# Ionisation energy and band gap for a set of films with (110) faces

Here you find 12 films with (110) faces with their ionisation energy and band gap, all calculated with PBE using VASP 6.6.1. Before these calculations, I relaxed the crystal structures with a different method, PBEsol.

| crystal | crystal structure | film | ionisation energy (eV) | band gap (eV) |
|---|---|---|---|---|
| GaInTl2Se4(110) | P2/m | 17.0 Å | 4.624 | 0.268 |
| Mg3Zn2O5(110) | I4/mmm | 8.5 Å | 4.864 | 2.179 |
| InAs(110) | zinc blende | 8.6 Å | 4.884 | 0.869 |
| InCuSe2(110) | I-42d | 8.2 Å | 5.009 | 0.702 |
| SiC(110) | zinc blende | 15.4 Å, H-capped | 5.076 | 1.677 |
| CsBr(110) | CsCl type | 15.0 Å | 5.187 | 3.999 |
| BAs(110) | zinc blende | 6.7 Å | 5.218 | 0.414 |
| ZrO2(110) | I4_1/amd | 4.2 Å | 5.260 | 2.745 |
| GaN(110) | zinc blende | 6.4 Å | 5.795 | 1.652 |
| Sc2Si2O7(110) | C2/m | 10.2 Å | 7.225 | 4.253 |
| Mg2P2O7(110) | C2/m | 5.0 Å | 7.300 | 4.585 |
| TaBiO4(110) | I4_1/amd | 7.9 Å | 7.328 | 3.073 |

Crystals with a larger band gap mostly have a higher ionisation energy as well. Compare Mg3Zn2O5(110) with BAs(110): with band gap values of 2.179 eV and 0.414 eV, the band gap of Mg3Zn2O5(110) is larger. Its ionisation energy, however, is lower, at 4.864 eV against 5.218 eV. Another pair that breaks the pattern is CsBr(110) and GaN(110). Of the two, CsBr(110) has the larger band gap (3.999 eV against 1.652 eV), but its ionisation energy of 5.187 eV is lower than the 5.795 eV found for GaN(110).